For 10 crystals that contain vanadium, the maximum atomic spin moments were calculated with revPBE. The calculations were run in SIESTA, and the results are collected in the table. All structures had been relaxed beforehand, with PBE. No calculation is needed for the mean atomic mass, which is given by the formula.

\begin{tabular}{lrr}
\hline
crystal & mean atomic mass (u) & max. spin moment of an atom (μB) \\
\hline
TiVO4 (Cmmm) & 27 & 0.951 \\
TiVO4 (I4\_1md) & 27 & 0.970 \\
VO2 (C2/m) & 28 & 1.179 \\
VAl3N (Pm-3m) & 29 & 0.886 \\
TiVO3 (R3c) & 29 & 1.693 \\
NbVCrN3 (P-6) & 40 & 1.585 \\
NbVCrN3 (P-62m) & 40 & 1.256 \\
NbVCrN3 (P-62c) & 40 & 1.605 \\
Ta2VMoO8 (Cm) & 53 & 2.000 \\
VNi2Pb (Heusler) & 94 & 1.743 \\
\hline
\end{tabular}

For Ta2VMoO8, a maximum atomic spin moment of 2.000 μB is calculated, which is the largest in the table. The smallest maximum atomic spin moment is that of VAl3N, 0.886 μB. In general, the maximum atomic spin moment is larger where the mean atomic mass is higher. This does not hold for every pair. NbVCrN3 (P-62m) has a higher mean atomic mass than TiVO3 (40 u against 29 u), but a smaller maximum atomic spin moment (1.256 μB against 1.693 μB). Another exception is given by VAl3N and TiVO4 (I4_1md). The higher mean atomic mass is found for VAl3N (29 u against 27 u), but its maximum atomic spin moment of 0.886 μB is smaller than the 0.970 μB of TiVO4 (I4_1md).